For 9 crystals that contain potassium, density, band gap and volume per atom were calculated with VASP at the PBE level, and the results are collected below. The mean atomic mass is not a calculated result but follows from the formula.

\begin{tabular}{lrrrrr}
\hline
crystal & structure & mean atomic mass (u) & density (g/cm³) & band gap (eV) & volume per atom (Å³) \\
\hline
KNa & CsCl type & 31.0 & 0.961 & 0.0 & 53.665 \\
K6Si2O7 & P2\_1/c & 26.9 & 2.511 & 3.5 & 17.754 \\
KMnS2 & C2/c & 39.5 & 2.640 & 0.2 & 24.873 \\
KNaBr3 & R-3c & 60.4 & 2.989 & 0.0 & 33.531 \\
KNaGeAs2 & C2 & 56.9 & 3.229 & 0.7 & 29.263 \\
KLaAl2As2 & Pm & 63.6 & 3.295 & 0.2 & 32.066 \\
KSn4P3O12 & R3c & 39.9 & 3.578 & 3.8 & 18.538 \\
K3NaTa2Nb2O12 & P-4m2 & 44.0 & 5.615 & 1.8 & 13.012 \\
KHf2BiSe6 & P4/mmm & 107.9 & 6.310 & 0.0 & 28.394 \\
\hline
\end{tabular}

Averaged over the 3 crystals that contain oxygen, the band gap is 3.0 eV, compared with 0.2 eV for all others. As a rule, a larger band gap goes along with a smaller volume per atom in this table. Against this trend, KLaAl2As2 has a larger band gap than KHf2BiSe6 (0.2 eV and 0.0 eV), but its volume per atom of 32.066 Å³ is larger than the 28.394 Å³ of KHf2BiSe6.